### Crystals of four elements: minimum direct gap and effective electron mass

The minimum direct gap and effective electron mass below are computed values. We got them with r2SCAN in VASP, for 11 crystals of four elements. We didn't relax the structures in this step. They'd been relaxed with r2SCAN+rVV10 before. One column doesn't come from the calculations: the mean atomic mass. You get that from the formula.

\begin{tabular}{lrrr}
\hline
crystal & mean atomic mass (u) & minimum direct gap (eV) & electron mass (mₑ) \\
\hline
GeSnSb4Te8 (C2/m) & 121.4 & 0.4 & 0.1 \\
Pb4Sb2Te2S5 (R-3m) & 114.4 & 0.5 & 0.1 \\
GeBiSb3Se7 (P3m1) & 100.0 & 0.3 & 0.2 \\
SnBiSbTe4 (C2/m) & 137.1 & 0.6 & 0.2 \\
GeBi3SbTe7 (P3m1) & 142.9 & 0.7 & 0.2 \\
GeBiSb3S7 (P3m1) & 72.6 & 0.7 & 0.2 \\
MgCdPb2O4 (I4mm) & 76.9 & 0.6 & 0.4 \\
TaPb2BiO6 (Pmm2) & 90.0 & 1.8 & 0.5 \\
MgZrGe2O5 (P3m1) & 37.9 & 1.5 & 0.7 \\
CdGePb2O4 (I4mm) & 82.9 & 0.8 & 1.7 \\
Sr2TaBiO6 (Pmm2) & 66.1 & 2.6 & 2.6 \\
\hline
\end{tabular}

Now compare the minimum direct gap with the effective electron mass. A larger minimum direct gap mostly comes with a larger effective electron mass. But look at Pb4Sb2Te2S5 and GeBiSb3Se7. Pb4Sb2Te2S5 has the larger minimum direct gap, 0.5 eV against 0.3 eV. Yet its effective electron mass is smaller: 0.1 mₑ against 0.2 mₑ. Which crystal has the largest minimum direct gap? That's Sr2TaBiO6, at 2.6 eV. The smallest belongs to GeBiSb3Se7, at 0.3 eV.